### Band gaps across crystals of three elements

This table brings together 10 crystals of three elements and reports their band gaps, which we compute with LDA in ABINIT 10.8.3. Before these calculations, the crystal structures had been relaxed with PBE. The mean atomic mass does not come from the calculations but follows directly from the formula.

```
crystal           mean atomic mass (u)  band gap (eV)
BaTiO3 (P4mm)                       47           1.73
TaSi5C6 (P31m)                      33           0.00
CrMoB2 (I4_1md)                     42           0.00
RuWMo2 (Heusler)                   119           0.00
ScIn3O6 (R-3)                       49           1.77
VGaC2 (R3m)                         36           0.54
AlCoCu2 (P2/m)                      53           0.00
WTeO6 (R-3)                         51           1.54
HfSiO4 (Cmmm)                       45           1.72
ZrHf3O8 (I-42m)                     63           4.35
```

Averaged over the 5 crystals that contain oxygen, the band gap comes to 2.22 eV, compared with 0.11 eV for the rest. Across the table, the band gap and the mean atomic mass appear unrelated.

LDA usually gives band gaps that are smaller than the measured values.